# Table of density of states near the Fermi level and maximum zone-centre phonon frequency without LO shift for crystals that contain lithium

The table holds density of states near the Fermi level and maximum zone-centre phonon frequency without LO shift for 6 crystals that contain lithium. The values come from PBEsol+D3(BJ) calculations run in GPAW. The mean atomic mass is not a calculated result. It follows from the formula.

```
crystal,mean atomic mass (u),DOS within 0.2 eV of the Fermi level (states/eV per atom),"max. phonon at Γ, no LO shift (cm⁻¹)"
LiAl3 (Cu3Au type),21.97,0.320,394.26
LiGa3 (Cu3Au type),54.03,0.313,344.17
LiCd (Fd-3m),59.67,0.309,367.48
LiZn (Fd-3m),36.16,0.293,449.18
LiAl (Fd-3m),16.96,0.192,394.03
LiGa (Fd-3m),38.33,0.162,391.50
```

The tendency is clear but not strict: a higher maximum zone-centre phonon frequency without LO shift usually means a lower mean atomic mass. The tendency fails for LiZn and LiAl. Although LiZn has the higher maximum zone-centre phonon frequency without LO shift (449.18 cm⁻¹ against 394.03 cm⁻¹), its mean atomic mass is higher (36.16 u against 16.96 u).

Maximum zone-centre phonon frequency without LO shift ranges from 344.17 cm⁻¹ for LiGa3 to 449.18 cm⁻¹ for LiZn. Nearly equal maximum zone-centre phonon frequency without LO shift does not mean nearly equal mean atomic mass. For LiAl and LiGa the maximum zone-centre phonon frequency without LO shift is 394.03 cm⁻¹ and 391.50 cm⁻¹, the mean atomic mass 16.96 u and 38.33 u.